**A table of band gaps for crystals that contain oxygen**

I calculated the band gaps of 11 crystals that contain oxygen with PBEsol. The program used was GPAW 26.7.0. The results are collected in the table. Before these calculations, all structures were relaxed with PBE. The mean atomic mass column was not calculated. It comes from the formula of each crystal.

\begin{tabular}{lrrr}
\hline
crystal & structure & band gap (eV) & mean atomic mass (u) \\
\hline
LaLu2ScO6 & P3m1 & 3.44 & 63 \\
Na2HgO2 & I4/mmm & 1.65 & 56 \\
Ta3VO10 & Pm & 1.39 & 54 \\
BaCaZr2O6 & P4/mmm & 3.14 & 46 \\
HfTi2VO8 & Cmm2 & 0.00 & 38 \\
CdSiO3 & C2/m & 2.03 & 38 \\
SrCaZrFeO6 & F-43m & 0.00 & 37 \\
Zr2TiO6 & Immm & 1.71 & 36 \\
Li2TaVO6 & R3 & 2.39 & 34 \\
SiGeN2O & Cm & 3.38 & 29 \\
V2O5 & Cmmm & 0.00 & 26 \\
\hline
\end{tabular}

In this table, the band gap and the mean atomic mass are not clearly related.